### Poisson's ratio, effective electron mass, elastic constant C13 and longitudinal speed of sound of crystals that contain yttrium

Below are Poisson's ratio, effective electron mass, elastic constant C13 and longitudinal speed of sound for 9 crystals that contain yttrium. The values come from PBE calculations run in CP2K 2026.2.

<table>
<tr><th>crystal</th><th>structure</th><th>Poisson's ratio</th><th>electron mass (mₑ)</th><th>C13 (GPa)</th><th>longitudinal speed of sound (km/s)</th></tr>
<tr><td>YAlO3</td><td>R3m</td><td>0.30</td><td>0.4</td><td>136</td><td>7.763</td></tr>
<tr><td>YTaSi2O8</td><td>I-4m2</td><td>0.30</td><td>2.0</td><td>129</td><td>7.636</td></tr>
<tr><td>LuYO3</td><td>P3m1</td><td>0.37</td><td>0.5</td><td>99</td><td>5.136</td></tr>
<tr><td>YGaN2</td><td>P3m1</td><td>0.35</td><td>0.1</td><td>95</td><td>5.783</td></tr>
<tr><td>YScInN3</td><td>P3m1</td><td>0.26</td><td>0.5</td><td>85</td><td>6.962</td></tr>
<tr><td>NaYS2</td><td>R-3m</td><td>0.23</td><td>0.6</td><td>22</td><td>5.242</td></tr>
<tr><td>Y2Te2O</td><td>P-6m2</td><td>0.34</td><td>0.5</td><td>19</td><td>4.044</td></tr>
<tr><td>Y2Te2S</td><td>P-6m2</td><td>0.35</td><td>0.8</td><td>13</td><td>3.918</td></tr>
<tr><td>Y2Te2Se</td><td>P-6m2</td><td>0.36</td><td>0.9</td><td>11</td><td>3.650</td></tr>
</table>

Longitudinal speed of sound and elastic constant C13 tend to rise together. A higher longitudinal speed of sound usually comes with a higher elastic constant C13. The tendency does not always hold. For YScInN3, the longitudinal speed of sound is higher than for LuYO3 (6.962 km/s against 5.136 km/s), and still its elastic constant C13 is lower (85 GPa against 99 GPa).

Mean elastic constant C13: 14 GPa for the 3 crystals that contain tellurium, 94 GPa for the others. Y2Te2O 19 GPa, Y2Te2S 13 GPa, Y2Te2Se 11 GPa. Down the group, the elastic constant C13 falls at each step. YAlO3 has the highest elastic constant C13 in the table, 136 GPa. Y2Te2Se has the lowest, 11 GPa.